Below are the minimum direct gap, mean nearest-neighbour distance and density of 11 crystals of space group C2/c. None of these numbers are measured. They come from PBE calculations done in GPAW 26.7.0.

| crystal | minimum direct gap (eV) | mean nearest-neighbour distance (Å) | density (g/cm³) |
|---|---|---|---|
| Si2SnO6 | 3.098 | 1.68 | 4.0 |
| SrC2 | 2.613 | 1.76 | 3.2 |
| NaLiC2 | 3.513 | 1.82 | 1.5 |
| Si5C3 | 0.422 | 1.83 | 2.8 |
| Cu2GeO2 | 1.501 | 1.91 | 5.8 |
| Si5Ge3 | 0.731 | 2.39 | 3.4 |
| NaLiSi2 | 0.900 | 2.51 | 1.4 |
| Zn2As3I | 1.189 | 2.53 | 5.5 |
| NaLiGe2 | 0.647 | 2.58 | 2.7 |
| CsGaS2 | 3.009 | 2.67 | 3.3 |
| NaSi | 1.175 | 2.67 | 1.7 |

Looking at the density, the range runs from 1.4 g/cm³ for NaLiSi2 up to 5.8 g/cm³ for Cu2GeO2. I could not see any consistent connection between the densities and the minimum direct gaps in this set. The series NaLiC2 1.5 g/cm³, NaLiSi2 1.4 g/cm³, NaLiGe2 2.7 g/cm³ changes one element down a group, but the density neither rises nor falls all the way. Splitting the table helps here: the 4 crystals that contain sodium average 1.8 g/cm³ in density, the others 4.0 g/cm³.

As is usual for PBE, the volumes here are probably slightly too large and the densities slightly too low.